## The elastic constant C12 and elastic constant C44 of crystals that contain antimony from calculation

For 13 crystals that contain antimony, the elastic constant C12 and elastic constant C44 were computed with VASP 6.6.1 using PBEsol. The values are collected in the table below.

| crystal | structure | C12 (GPa) | C44 (GPa) |
|---|---|---|---|
| CsSbF6 | R-3 | 6 | 3.5 |
| GdSb | rock salt | 13 | 20.8 |
| Ga5Sb4As | I-4 | 31 | 40.8 |
| Si3Sb4 | P-43m | 36 | 26.9 |
| Al5BSb6 | P3m1 | 38 | 23.9 |
| BeAgSb | P6_3mc | 55 | 17.4 |
| In5SbP4 | R3m | 60 | 24.2 |
| IrSbTe | P2_13 | 70 | 73.4 |
| LuPtSb | half-Heusler | 83 | 59.2 |
| MnCoSb | half-Heusler | 97 | 59.6 |
| Cd2Sb2O7 | Fd-3m | 115 | 88.8 |
| VOsSb | half-Heusler | 156 | 51.8 |
| Ir7Sb | Fm-3m | 245 | 201.3 |

At the upper end of the elastic constant C12 values stands Ir7Sb with 245 GPa. The lower end is held by CsSbF6, with 6 GPa. Where the elastic constant C44 is higher, the elastic constant C12 is usually higher too. A comparison of Ga5Sb4As with BeAgSb runs the other way. With 40.8 GPa against 17.4 GPa, the elastic constant C44 of Ga5Sb4As is higher, while its elastic constant C12, 31 GPa against 55 GPa, is lower. A further exception is provided by IrSbTe and VOsSb. Although IrSbTe has the higher elastic constant C44 (73.4 GPa against 51.8 GPa), its elastic constant C12 is lower than that of VOsSb (70 GPa against 156 GPa).